**Table of maximum atomic spin moment, volume per atom and formation energy for crystals that contain calcium**

Calculations with PBE+U in VASP gave the maximum atomic spin moment, volume per atom and formation energy listed here for 9 crystals that contain calcium. The mean atomic mass was derived from the formula rather than computed.

\begin{tabular}{lrrrrr}
\hline
crystal & structure & max. spin moment of an atom (μB) & volume per atom (Å³) & mean atomic mass (u) & formation energy (eV/atom) \\
\hline
Ca3Co2Si4O14 & Cm & 3.07 & 13.8 & 24.98 & -2.906 \\
CaFeF5 & P2\_1/c & 4.43 & 14.8 & 27.27 & -3.358 \\
Ca3Ni2O6 & R-3c & 1.76 & 11.5 & 30.33 & -2.289 \\
CaCr4Cu3O12 & Im-3 & 2.79 & 10.0 & 31.53 & -1.889 \\
CaNb5VO16 & Amm2 & 0.00 & 13.0 & 35.28 & -2.937 \\
Ca2LuVO6 & P2\_1/c & 0.00 & 12.3 & 40.21 & -3.260 \\
CaMn4BiO7 & C2 & 4.48 & 14.4 & 44.68 & -2.016 \\
CaTlNiO4 & P2\_12\_12\_1 & 2.05 & 14.5 & 52.45 & -1.605 \\
Ca3Gd2In2Sb6 & Pbam & 6.94 & 30.3 & 107.30 & -0.760 \\
\hline
\end{tabular}

On the whole, the volume per atom rose with the maximum atomic spin moment, though not in every case. This did not hold for CaCr4Cu3O12 and CaNb5VO16. CaCr4Cu3O12 had a larger maximum atomic spin moment (2.79 μB, against 0.00 μB for CaNb5VO16), and yet its volume per atom was smaller: 10.0 Å³ against 13.0 Å³.